Calculated values of work function and surface energy are given below for 10 films with (001) faces. All were obtained with PBEsol using GPAW.

| crystal | crystal structure | film | work function (eV) | surface energy (J/m²) |
|---|---|---|---|---|
| CoNi(001) | Pmmn | 17.1 Å | 4.35 | 3.50 |
| Al9Rh2(001) | P2_1/c | 8.6 Å | 4.43 | 1.72 |
| MoSi2(001) | I4/mmm | 11.7 Å | 4.49 | 2.62 |
| Cu2Pt(001) | I4/mmm | 14.7 Å | 4.51 | 1.87 |
| TiAlW(001) | Fmm2 | 7.0 Å | 4.54 | 2.34 |
| PdPtTe4(001) | P2_1/c | 13.3 Å | 4.60 | 0.40 |
| Ru2SiGe(001) | P2_1 | 9.5 Å | 4.63 | 2.45 |
| Ni2SiGe(001) | P2_1 | 4.6 Å | 4.65 | 0.88 |
| ReTeS(001) | F-43m | 15.1 Å | 4.77 | 0.65 |
| AgP2(001) | P2_1/c | 3.6 Å | 5.15 | 0.81 |

The work function ranges from 4.35 eV for CoNi(001) to 5.15 eV for AgP2(001). The work function is mostly smaller where the surface energy is higher. Against this trend, the work function of Ru2SiGe(001) (4.63 eV) is larger than that of Al9Rh2(001) (4.43 eV), even though the surface energy of Ru2SiGe(001) (2.45 J/m²) is higher than that of Al9Rh2(001) (1.72 J/m²). The tendency is likewise not followed by Ni2SiGe(001) and PdPtTe4(001). The higher surface energy is found for Ni2SiGe(001) (0.88 J/m², compared with 0.40 J/m² for PdPtTe4(001)), while the work function of Ni2SiGe(001), 4.65 eV, is larger than that of PdPtTe4(001), 4.60 eV.